Notes on volume per atom and density of crystals that contain nickel

I ran SevenNet-0 calculations in SevenNet for 8 crystals that contain nickel and collected their volume per atom and density in the table below. Unlike the other columns, the mean atomic mass follows directly from the formula.

| crystal | volume per atom (Å³) | mean atomic mass (u) | density (g/cm³) |
|---|---|---|---|
| NiPd2IrGe2 (P2_1/m) | 14.858 | 101.5 | 11.34 |
| InNiCuSb (Pm) | 17.558 | 89.7 | 8.48 |
| La2Zn3Ni4Ge3 (P6/mmm) | 16.960 | 77.2 | 7.56 |
| MnFeNi5Pt (Pmmm) | 11.848 | 74.9 | 10.50 |
| Ga3Ni2 (P-3m1) | 14.112 | 65.3 | 7.69 |
| Mn2FeNi (P4/mmm) | 11.825 | 56.1 | 7.88 |
| Al4Ni3Cu (P4/mmm) | 12.415 | 43.4 | 5.81 |
| CaNi4O8 (R-3m) | 12.259 | 31.0 | 4.20 |

On the whole, the volume per atom is larger where the mean atomic mass is higher. I note MnFeNi5Pt against Al4Ni3Cu as an exception: the mean atomic mass is 74.9 u vs. 43.4 u, so the mean atomic mass of MnFeNi5Pt is higher, while its volume per atom, 11.848 Å³, is smaller than the 12.415 Å³ I get for Al4Ni3Cu.

Whether every crystal here can actually be made is not something these calculations show. Some are only known on paper.